**Crystals that contain sulfur and their effective electron mass and minimum direct gap**

The effective electron mass and minimum direct gap shown here for 9 crystals that contain sulfur were obtained by calculation, with LDA as the method and Quantum ESPRESSO 7.5 as the program. For the structures themselves we relied on a previous relaxation with PBE. The mean atomic mass comes straight from the formula and is not an outcome of the calculations.

| crystal | structure | electron mass (mₑ) | mean atomic mass (u) | minimum direct gap (eV) |
|---|---|---|---|---|
| CaZnCdS3 | P3m1 | 0.16 | 52.3 | 1.282 |
| Pb2SeS | Pmm2 | 0.11 | 131.4 | 0.352 |
| ZnBeCdS3 | P3m1 | 0.18 | 47.2 | 1.497 |
| Ge5Te3SeS | Cm | 0.18 | 85.7 | 0.605 |
| ZnCdSeS | Pmm2 | 0.08 | 72.2 | 0.606 |
| ZnSO4 | F-43m | 0.51 | 26.9 | 4.190 |
| Be2HgS3 | P6_3mc | 0.21 | 52.5 | 0.872 |
| HgSO4 | F-43m | 0.44 | 49.4 | 1.546 |
| Li4SeS | R-3m | 0.39 | 23.1 | 3.367 |

There is a tendency here: where the effective electron mass is larger, the minimum direct gap is mostly larger as well. One exception is Ge5Te3SeS compared with CaZnCdS3. Although the effective electron mass of Ge5Te3SeS is larger, at 0.18 mₑ against 0.16 mₑ, its minimum direct gap of 0.605 eV is smaller than the 1.282 eV of CaZnCdS3.